## Magnesium-doped crystals: change in volume per atom, distance to the site's neighbours and maximum atomic spin moment

Listed below are 6 magnesium-doped crystals with their change in volume per atom, distance to the site's neighbours and maximum atomic spin moment, as obtained from HSE06 calculations in the unnamed code.

```
crystal,crystal structure,defect,change in volume (%),mean distance to neighbours (Å),max. spin moment of an atom (μB)
Si3N4,P31c,"Mg-doped, cell of 28 atoms",3.4,1.9682,0.581
ZrO2,P2_1/c,"Mg-doped, cell of 24 atoms",-0.3,2.1725,0.816
Ba2CuO2F,R-3m,"Mg-doped, cell of 42 atoms",0.6,1.8744,0.045
SiO2,P3_221,"Mg-doped, cell of 27 atoms",7.4,1.9106,0.430
MnB2,P6/mmm,"Mg-doped, cell of 24 atoms",2.0,2.3659,3.792
LiO,P6_3/mmc,"Mg-doped, cell of 32 atoms",2.9,1.9940,0.137
```

The largest maximum atomic spin moment in the table belongs to Mg-doped MnB2 (3.792 μB), the smallest maximum atomic spin moment to Mg-doped Ba2CuO2F (0.045 μB). Crystals with a larger maximum atomic spin moment tend to have a larger distance to the site's neighbours. Against the trend, Mg-doped Si3N4, although its maximum atomic spin moment (0.581 μB) is larger than that of Mg-doped LiO (0.137 μB), has a distance to the site's neighbours of 1.9682 Å, which is smaller than the 1.9940 Å of Mg-doped LiO.